### Table of defect formation energy, maximum shift of a host atom and maximum gap near the Fermi level for copper interstitials

The values below were calculated, not measured. They cover defect formation energy, maximum shift of a host atom and maximum gap near the Fermi level for 11 copper interstitials and were obtained with PBEsol in VASP.

| crystal | crystal structure | defect | defect formation energy (eV) | max. shift of a host atom (Å) | max. gap near the Fermi level (eV) |
|---|---|---|---|---|---|
| KCu3O2 | R-3m | Cu interstitial, cell of 25 atoms | 1.164 | 2.19 | 1.051 |
| AlGaIn2O6 | P-6m2 | Cu interstitial, cell of 31 atoms | 3.851 | 1.16 | 0.968 |
| VGaHg4O8 | F222 | Cu interstitial, cell of 29 atoms | 0.736 | 0.60 | 0.553 |
| Ge5SnN8 | Pm | Cu interstitial, cell of 29 atoms | 2.083 | 0.56 | 0.746 |
| InAlN2 | I-42d | Cu interstitial, cell of 33 atoms | 3.810 | 0.24 | 0.675 |
| ZrHfO4 | P-4m2 | Cu interstitial, cell of 25 atoms | 5.728 | 0.21 | 2.874 |
| Al2GaInN4 | Pm | Cu interstitial, cell of 33 atoms | 4.579 | 0.19 | 1.547 |
| NiPtF6 | R-3 | Cu interstitial, cell of 33 atoms | 1.844 | 0.15 | 0.266 |
| GaN | wurtzite | Cu interstitial, cell of 37 atoms | 5.649 | 0.14 | 1.416 |
| Si4SnC5 | R3m | Cu interstitial, cell of 41 atoms | 4.789 | 0.12 | 0.915 |
| B2Te5 | I4/m | Cu interstitial, cell of 29 atoms | 0.656 | 0.07 | 0.292 |

In maximum gap near the Fermi level, the table spanned 0.266 eV (the Cu interstitial in NiPtF6) to 2.874 eV (the Cu interstitial in ZrHfO4). A tendency showed between maximum gap near the Fermi level and defect formation energy: the two mostly rose together. The comparison of the Cu interstitial in KCu3O2 with the Cu interstitial in InAlN2 ran the other way. With 1.051 eV against 0.675 eV, the Cu interstitial in KCu3O2 had the larger maximum gap near the Fermi level, yet its defect formation energy of 1.164 eV was lower than the 3.810 eV of the Cu interstitial in InAlN2.

The energies listed are for neutral defects, where atoms were exchanged with the pure elements.